Crystals that contain aluminium: Debye temperature and density

The table lists the Debye temperature and density of 10 crystals that contain aluminium, calculated with PBEsol in the unnamed code.

```
crystal               elastic Debye temperature (K)  density (g/cm³)
TiTaAl2Ru4 (R-3m)                            459.23             10.2
Th2Al5Pt (Amm2)                              250.21              8.1
Al2Ni3Cu3 (P-4m2)                            476.47              7.7
ThAl3 (P6_3/mmc)                             320.34              6.3
Ba6AlGaO10 (I-42m)                           318.63              6.0
TiAl2Rh (P-6m2)                              490.93              5.6
NbAl10W (P312)                               566.74              4.9
Sc2Al4FeGe2 (I4/mmm)                         470.16              4.4
Al5Sb4As (R3m)                               294.98              4.2
NaAlS2 (I-42d)                               280.28              2.1
```

No clear trend links density and Debye temperature across these crystals.